For 8 crystals that contain tantalum, the mean nearest-neighbour distance and Fermi velocity were determined by calculation. The method was r2SCAN and the code was GPAW. The mean atomic mass listed in the table is obtained from the composition alone and not from the calculations.

\begin{tabular}{lrrrr}
\hline
crystal & structure & mean atomic mass (u) & mean nearest-neighbour distance (Å) & mean Fermi velocity (×10⁵ m/s) \\
\hline
Ta3Rh & Cu3Au type & 161.44 & 2.896 & 3.8 \\
Ta3Cu & Cu3Au type & 151.60 & 2.867 & 3.7 \\
TaMo3 & R-3m & 117.20 & 2.754 & 7.7 \\
TiTaRu2 & Heusler & 107.74 & 2.700 & 3.6 \\
TaCo & WC type & 119.94 & 2.654 & 3.2 \\
TaNbSi2 & P4/mmm & 82.51 & 2.568 & 5.9 \\
TaMoSiC & R3m & 79.25 & 2.273 & 3.9 \\
TaC & WC type & 96.48 & 2.268 & 3.8 \\
\hline
\end{tabular}

The mean nearest-neighbour distance is largest for Ta3Rh, at 2.896 Å, and smallest for TaC, at 2.268 Å. A larger mean nearest-neighbour distance is, for the most part, accompanied by a higher mean atomic mass. TaMo3 and TaCo run counter to this tendency. The mean nearest-neighbour distance of TaMo3 (2.754 Å) exceeds that of TaCo (2.654 Å), whereas the mean atomic mass of TaMo3 (117.20 u) is lower than that of TaCo (119.94 u).